Below are the net spin moment per atom, degree of spin polarisation near the Fermi level and density of states near the Fermi level of 13 crystals that contain sulfur. They were calculated, not measured. The method was PBEsol, and the program was FLEUR. Mean atomic masses come from the formulas alone. No calculation was needed for them.

```
crystal           structure  net moment per atom (μB)  mean atomic mass (u)  degree of spin polarisation (%)  DOS within 0.2 eV of the Fermi level (states/eV per atom)
TbS               rock salt                       2.8                 95.50                            92.91                                                      4.273
Sm2TeS2               P-3m1                       2.0                 98.49                            98.38                                                      3.093
Eu3SO2                P-3m1                       3.5                 86.66                            90.73                                                      1.283
YFeS3      cubic perovskite                       0.5                 48.19                            69.36                                                      0.839
Mn2TlS2              I4/mmm                       0.3                 75.68                            34.96                                                      0.817
LaFeS3     cubic perovskite                       0.5                 58.19                            70.10                                                      0.769
CrS               NiAs type                       1.2                 42.03                             0.17                                                      0.754
NbV2MoS6                 R3                       0.0                 48.31                            12.75                                                      0.692
VMnCS                  P3m1                       0.4                 37.49                            14.54                                                      0.677
Co3Ge2S2               R-3m                       0.1                 55.17                            14.59                                                      0.624
CoPb3S4                Cmmm                       0.3                101.10                            60.52                                                      0.538
InCo3BiS2              R-3m                       0.1                 80.67                            25.35                                                      0.517
Co3Sn2S2               R-3m                       0.1                 68.33                            31.17                                                      0.513
```

Crystals with a larger net spin moment per atom mostly have a higher density of states near the Fermi level as well. An exception appears with CoPb3S4 and NbV2MoS6. With 0.3 μB, CoPb3S4 has the larger net spin moment per atom, while NbV2MoS6 has 0.0 μB. The density of states near the Fermi level of CoPb3S4, 0.538 states/eV per atom, is lower than the 0.692 states/eV per atom of NbV2MoS6. Taken together, the 4 crystals that contain cobalt average 0.1 μB in net spin moment per atom. The remaining crystals average 1.2 μB. No crystal in the table exceeds the net spin moment per atom of Eu3SO2, which is 3.5 μB. None falls below that of NbV2MoS6, which is 0.0 μB.